For 9 crystals with the spinel structure that contain oxygen, the net spin moment per atom and formation energy were calculated with PBEsol. The program used was SIESTA 5.4.2. The table below shows the results. The mean atomic mass in the table is not a result of the calculations. It follows directly from the chemical formula.

```json
[
  {"crystal": "VCr2O4", "mean atomic mass (u)": 31, "net moment per atom (μB)": 1.264, "formation energy (eV/atom)": -1.9693},
  {"crystal": "MgNi2O4", "mean atomic mass (u)": 29, "net moment per atom (μB)": 0.286, "formation energy (eV/atom)": -1.4847},
  {"crystal": "Mn2SiO4", "mean atomic mass (u)": 29, "net moment per atom (μB)": 1.391, "formation energy (eV/atom)": -2.0148},
  {"crystal": "MnIn2O4", "mean atomic mass (u)": 50, "net moment per atom (μB)": 0.000, "formation energy (eV/atom)": -1.5658},
  {"crystal": "MnCr2O4", "mean atomic mass (u)": 32, "net moment per atom (μB)": 1.571, "formation energy (eV/atom)": -1.9373},
  {"crystal": "Al2NiO4", "mean atomic mass (u)": 25, "net moment per atom (μB)": 0.286, "formation energy (eV/atom)": -2.4532},
  {"crystal": "CdNi2O4", "mean atomic mass (u)": 42, "net moment per atom (μB)": 0.283, "formation energy (eV/atom)": -1.0188},
  {"crystal": "CrIn2O4", "mean atomic mass (u)": 49, "net moment per atom (μB)": 0.000, "formation energy (eV/atom)": -1.4310},
  {"crystal": "ZnNi2O4", "mean atomic mass (u)": 35, "net moment per atom (μB)": 0.285, "formation energy (eV/atom)": -1.1751}
]
```

Crystals with a larger net spin moment per atom mostly have a lower mean atomic mass. This is a tendency, not a strict rule. The tendency does not hold for MnCr2O4 and Al2NiO4. For MnCr2O4, the net spin moment per atom is 1.571 μB and the mean atomic mass is 32 u. For Al2NiO4, they are 0.286 μB and 25 u. So MnCr2O4 has the larger net spin moment per atom but the higher mean atomic mass. The mean net spin moment per atom is 0.987 μB for the 3 crystals that contain manganese and 0.401 μB for the crystals that do not.